Each row is one of 8 crystals with the Heusler structure that contain copper. The columns give the lattice parameter a and formation energy. These are calculated values, obtained with PET-MAD-S 1.6 in UPET.

| crystal | a (Å) | formation energy (eV/atom) |
|---|---|---|
| CuAg2Sn | 6.54 | 0.16 |
| ScInCu2 | 6.35 | -0.36 |
| Cu2AgRh | 6.00 | 0.10 |
| TaCu2W | 6.09 | 0.45 |
| Y2ZnCu | 7.02 | -0.33 |
| Cu2AgSn | 6.30 | 0.09 |
| ZnCuPt2 | 6.05 | -0.42 |
| CuHgPt2 | 6.32 | 0.00 |

TaCu2W has the highest formation energy in the table, 0.45 eV/atom. ZnCuPt2 has the lowest formation energy, -0.42 eV/atom. The lattice parameter a does not follow the formation energy in any clear way in these data.